This table covers 11 point defects in crystals that contain tantalum. The gap between filled and empty levels and maximum atomic spin moment shown for each were computed with r2SCAN, and the runs were done in the unnamed code.

```
crystal,crystal structure,defect,gap between filled and empty levels (eV),max. spin moment of an atom (μB)
Ta2NiO6,P4_2/mnm,12.5% Cr,0.00,2.562
Li2TaNbO6,R3,"Ti-doped, cell of 40 atoms",0.00,0.120
Ba2ScTaO6,P4/mmm,"Ba vacancy, cell of 29 atoms",0.00,0.322
NaLiTaNbO6,R3,"Ta vacancy, cell of 39 atoms",0.00,1.005
Ba4Ta2O9,P6_3/m,"Ti-doped, cell of 30 atoms",0.05,0.214
Ta2VO6,P4_2/mnm,"S-doped, cell of 36 atoms",0.35,2.263
Ta3NbN4O4,Cm,12.5% C,0.46,0.359
CaTa4O11,P6_322,"Zr-doped, cell of 32 atoms",0.57,0.410
ScTaPb2O6,Amm2,"In-doped, cell of 30 atoms",0.74,0.145
Ta2O5,Cmmm,"As-doped, cell of 28 atoms",0.79,0.380
LuYTa2O8,C2,"middle pair of N dopants, cell of 24 atoms",0.97,1.278
```

The maximum atomic spin moment and the gap between filled and empty levels do not show any clear connection across these crystals.